Calculations with rev-vdW-DF2 in CP2K 2026.2 gave the band gap, mean nearest-neighbour distance and effective electron mass of 10 crystals that contain oxygen, which are collected in the table below.

```
crystal	band gap (eV)	mean nearest-neighbour distance (Å)	electron mass (mₑ)
Ca4P2O (I4/mmm)	1.25	2.526	0.270
InBrO (Pmmn)	1.80	2.346	0.242
HfPbSO2 (P4/mmm)	1.43	2.327	0.178
HfPbO3 (cubic perovskite)	2.38	2.235	0.270
SrTiO3 (cubic perovskite)	1.78	2.126	0.554
HfO2 (I4_1/amd)	4.45	2.046	0.597
CaTiO3 (P4mm)	2.05	1.998	0.630
La2Ti2O7 (Cmc2_1)	2.84	1.982	1.601
Si3GeO8 (Cmmm)	3.49	1.792	0.393
FeO4 (C2/c)	0.81	1.598	1.960
```

Of the crystals in the table, Ca4P2O had the largest mean nearest-neighbour distance, at 2.526 Å, and FeO4 the smallest, at 1.598 Å. On the whole, where the effective electron mass was larger, the mean nearest-neighbour distance was smaller. One exception was Ca4P2O, whose effective electron mass of 0.270 mₑ was larger than the 0.178 mₑ of HfPbSO2, while its mean nearest-neighbour distance, 2.526 Å, was larger than that of HfPbSO2, 2.327 Å.